**Point defects in crystals that contain phosphorus and their calculated maximum shift of a host atom and outward shift of the neighbours**

Calculations with MACE-MPA-0+D3(BJ) in MACE 0.3.16 have given us the maximum shift of a host atom and outward shift of the neighbours of 8 point defects in crystals that contain phosphorus, which are set out in the table below.

| crystal | crystal structure | defect | max. shift of a host atom (Å) | mean outward shift of neighbours (Å) |
|---|---|---|---|---|
| Al2GaAsP2 | Imm2 | Al-on-Ga antisite, cell of 30 atoms | 0.015 | 0.0 |
| AlGa5P3N3 | P3m1 | Ga-on-Al antisite, cell of 48 atoms | 0.062 | 0.1 |
| Al7As6P | R3m | P-on-As antisite (site 3 of 6), cell of 56 atoms | 0.089 | −0.1 |
| Al4SbAs2P | Pm | P-on-Sb antisite, cell of 32 atoms | 0.230 | −0.2 |
| B2SbP | P3m1 | P-on-Sb antisite, cell of 36 atoms | 0.236 | −0.2 |
| GaIn3P4 | Cm | In vacancy (site 1 of 3), cell of 31 atoms | 0.359 | −0.3 |
| Al2PN | R3m | P vacancy, cell of 51 atoms | 0.377 | −0.2 |
| Al3As2P | P3m1 | P vacancy, cell of 23 atoms | 0.525 | −0.3 |

Looking across the table, the outward shift of the neighbours and the maximum shift of a host atom mostly move in opposite directions, so that a larger outward shift of the neighbours usually comes with a smaller maximum shift of a host atom. Against this trend, the Ga-on-Al antisite in AlGa5P3N3 combines a larger outward shift of the neighbours than the Al-on-Ga antisite in Al2GaAsP2 (0.1 Å versus 0.0 Å) with a maximum shift of a host atom that is larger (0.062 Å versus 0.015 Å). The maximum shift of a host atom ranges from 0.015 Å for the Al-on-Ga antisite in Al2GaAsP2 up to 0.525 Å for the P vacancy in Al3As2P.